### Surface energy and mean nearest-neighbour distance of films with (100) faces

The table lists surface energy and mean nearest-neighbour distance for 7 films with (100) faces. All values were calculated with PET-MAD-S 1.6 in UPET.

| crystal | crystal structure | film | surface energy (J/m²) | mean nearest-neighbour distance (Å) |
|---|---|---|---|---|
| Ba4BiSb(100) | I4mm | 5.3 Å | 0.316 | 3.481 |
| Ag(100) | C2/m | 10.3 Å | 1.099 | 2.837 |
| CuAg2Sn(100) | Pmmn | 4.7 Å | 0.764 | 2.746 |
| Ca4As2O(100) | I4/mmm | 11.2 Å | 1.054 | 2.557 |
| Ga5Mo2(100) | P4/mbm | 4.6 Å | 1.655 | 2.519 |
| Hf3Ti2N5(100) | C2/m | 4.5 Å | 2.699 | 2.002 |
| NbWO4(100) | Cmmm | 3.5 Å | 1.656 | 1.941 |

At the top of the mean nearest-neighbour distance range is Ba4BiSb(100), with 3.481 Å. At the bottom is NbWO4(100), with 1.941 Å. The trend is negative. A higher surface energy usually comes with a smaller mean nearest-neighbour distance. Ag(100) goes against this trend. Its surface energy is higher than that of CuAg2Sn(100), 1.099 J/m² against 0.764 J/m². Yet its mean nearest-neighbour distance is larger, 2.837 Å against 2.746 Å.